We calculated the density of states near the Fermi level and change in volume per atom of 12 point defects in crystals that contain nickel with PBEsol in Quantum ESPRESSO. The table collects the results.

```json
[
  {"crystal": "CoNi3Si4", "crystal structure": "R3", "defect": "Pt-doped, cell of 32 atoms", "DOS within 0.4 eV of the Fermi level (states/eV per atom)": 0.33, "change in volume (%)": 2.349},
  {"crystal": "NiAs2", "crystal structure": "Pnnm", "defect": "25% Al", "DOS within 0.4 eV of the Fermi level (states/eV per atom)": 0.36, "change in volume (%)": 5.828},
  {"crystal": "NiB", "crystal structure": "Cmcm", "defect": "25% Cu", "DOS within 0.4 eV of the Fermi level (states/eV per atom)": 0.36, "change in volume (%)": 2.880},
  {"crystal": "Al2Ni", "crystal structure": "CdI2 type", "defect": "5.56% Cd", "DOS within 0.4 eV of the Fermi level (states/eV per atom)": 0.44, "change in volume (%)": 1.747},
  {"crystal": "Ni3Si", "crystal structure": "R-3m", "defect": "16.7% Au, +1.2% biaxial strain in the (111) plane", "DOS within 0.4 eV of the Fermi level (states/eV per atom)": 0.51, "change in volume (%)": 6.779},
  {"crystal": "NiTe2", "crystal structure": "CdI2 type", "defect": "Pt-doped, cell of 27 atoms", "DOS within 0.4 eV of the Fermi level (states/eV per atom)": 0.51, "change in volume (%)": 1.284},
  {"crystal": "NiCu2Ag", "crystal structure": "P2_1/m", "defect": "25% Li", "DOS within 0.4 eV of the Fermi level (states/eV per atom)": 0.57, "change in volume (%)": 1.101},
  {"crystal": "LaMg2Ni", "crystal structure": "Cmcm", "defect": "25% Pd", "DOS within 0.4 eV of the Fermi level (states/eV per atom)": 0.61, "change in volume (%)": 1.625},
  {"crystal": "TiBeNi2", "crystal structure": "P4/mmm", "defect": "25% W", "DOS within 0.4 eV of the Fermi level (states/eV per atom)": 0.61, "change in volume (%)": -0.034},
  {"crystal": "ZrNi2", "crystal structure": "cubic Laves", "defect": "25% Ti", "DOS within 0.4 eV of the Fermi level (states/eV per atom)": 1.09, "change in volume (%)": -2.590},
  {"crystal": "MnFeNi", "crystal structure": "P3m1", "defect": "25% Cr", "DOS within 0.4 eV of the Fermi level (states/eV per atom)": 1.30, "change in volume (%)": 1.013},
  {"crystal": "Ni", "crystal structure": "fcc", "defect": "3.7% Mn", "DOS within 0.4 eV of the Fermi level (states/eV per atom)": 1.41, "change in volume (%)": 0.542}
]
```

Ni3Si with 16.7% Au has the largest change in volume per atom in the table (6.779 %), and ZrNi2 with 25% Ti has the smallest change in volume per atom (−2.590 %). Where the density of states near the Fermi level is higher, the change in volume per atom is mostly smaller. Ni3Si with 16.7% Au runs against this tendency: its density of states near the Fermi level is higher than that of Pt-doped CoNi3Si4 (0.51 states/eV per atom vs. 0.33 states/eV per atom), but its change in volume per atom is larger (6.779 % vs. 2.349 %).